Computed surface energy and mean nearest-neighbour distance of selected films with (100) faces

Below are the surface energy and mean nearest-neighbour distance of 6 films with (100) faces. They were calculated, not measured. The method was MACE-MPA-0+D3(BJ), and the program was MACE.

```json
[
  {"crystal": "LiGaS2(100)", "crystal structure": "Pmn2_1", "film": "13.3 Å", "surface energy (J/m²)": 0.5, "mean nearest-neighbour distance (Å)": 2.2399},
  {"crystal": "In5SbAs2P2(100)", "crystal structure": "I-4m2", "film": "4.3 Å", "surface energy (J/m²)": 0.6, "mean nearest-neighbour distance (Å)": 2.5757},
  {"crystal": "Ga2PN(100)", "crystal structure": "Pmn2_1", "film": "7.0 Å", "surface energy (J/m²)": 0.8, "mean nearest-neighbour distance (Å)": 1.9956},
  {"crystal": "Li2GeO3(100)", "crystal structure": "Cmc2_1", "film": "9.6 Å", "surface energy (J/m²)": 0.9, "mean nearest-neighbour distance (Å)": 1.8072},
  {"crystal": "NaGeNO(100)", "crystal structure": "Pca2_1", "film": "8.4 Å", "surface energy (J/m²)": 1.2, "mean nearest-neighbour distance (Å)": 1.8810},
  {"crystal": "HfSiO4(100)", "crystal structure": "Pmn2_1", "film": "4.5 Å", "surface energy (J/m²)": 1.7, "mean nearest-neighbour distance (Å)": 1.7462}
]
```

The mean nearest-neighbour distance and the surface energy tend to move in opposite directions. This holds for most entries. An exception appears with In5SbAs2P2(100) and LiGaS2(100). With 2.5757 Å, In5SbAs2P2(100) has the larger mean nearest-neighbour distance, while LiGaS2(100) has 2.2399 Å. The surface energy of In5SbAs2P2(100), 0.6 J/m², is higher than the 0.5 J/m² of LiGaS2(100). Split the table into the 3 crystals that contain oxygen and the others. The mean surface energy is 1.3 J/m² in the first group. It is 0.6 J/m² in the second.